The table below lists the calculated density and volume per atom of 7 crystals of two elements, obtained with PW91 in ABINIT. Only the mean atomic mass was obtained without calculation, simply from the formula.

| crystal | structure | density (g/cm³) | mean atomic mass (u) | volume per atom (Å³) |
|---|---|---|---|---|
| Li2S | antifluorite | 1.66 | 15.31 | 15.34 |
| TiP | zinc blende | 3.06 | 39.42 | 21.38 |
| SiC | wurtzite | 3.18 | 20.05 | 10.47 |
| TiAl3 | I4/mmm | 3.35 | 32.20 | 15.96 |
| YSi | Cmcm | 4.47 | 58.50 | 21.71 |
| TiTe2 | CdI2 type | 6.04 | 101.02 | 27.79 |
| InTe | CsCl type | 6.88 | 121.21 | 29.26 |

The volume per atom ranges from 10.47 Å³ for SiC up to 29.26 Å³ for InTe. Mean atomic mass and volume per atom tend to move together here, a higher mean atomic mass mostly coming with a larger volume per atom. SiC runs against this trend. Its mean atomic mass is higher than that of Li2S (20.05 u against 15.31 u), yet its volume per atom is smaller (10.47 Å³ against 15.34 Å³).